### Computed values of maximum shift of a host atom and defect formation energy in point defects in crystals that contain sodium

The workflow computed maximum shift of a host atom and defect formation energy for 8 point defects in crystals that contain sodium. It used PET-OMAD-S as the method and UPET as the program. The results are collected in the following table.

| crystal | crystal structure | defect | max. shift of a host atom (Å) | defect formation energy (eV) |
|---|---|---|---|---|
| Na4MgAu | I422 | Au-on-Na antisite, cell of 24 atoms | 1.012 | −0.4 |
| Na6BiSb | P-6m2 | Na interstitial, cell of 25 atoms | 1.413 | 0.1 |
| KBaNa4 | P-6m2 | Ba vacancy, cell of 35 atoms | 0.258 | 0.5 |
| Na4PtRuSb4 | C2/m | Pt-on-Na antisite (15-fold site), cell of 30 atoms | 1.001 | 0.6 |
| Na2HgSn | F-43m | Sn vacancy, cell of 31 atoms | 0.573 | 0.6 |
| NaZnSb | P4/nmm | Na interstitial, −1.5% biaxial strain in the (001) plane, cell of 25 atoms | 0.389 | 0.9 |
| Na2Al2SiGe | P4mm | Na-on-Ge antisite, cell of 24 atoms | 0.375 | 2.1 |
| NaLiSc2Te4 | P4/mmm | Te vacancy (next to 2 Li and 4 Sc), cell of 31 atoms | 0.227 | 3.0 |

In this table, a higher defect formation energy tends to go with a smaller maximum shift of a host atom. The tendency has exceptions. The Na interstitial in NaZnSb and the Ba vacancy in KBaNa4 are an example of an exception. Although the defect formation energy of the Na interstitial in NaZnSb is higher, at 0.9 eV against 0.5 eV, its maximum shift of a host atom is larger, at 0.389 Å against 0.258 Å. The 3 crystals that contain antimony have a mean maximum shift of a host atom of 0.934 Å. The other crystals have a mean maximum shift of a host atom of 0.489 Å. The defects considered here are neutral. Atoms removed or added are exchanged with the pure elements.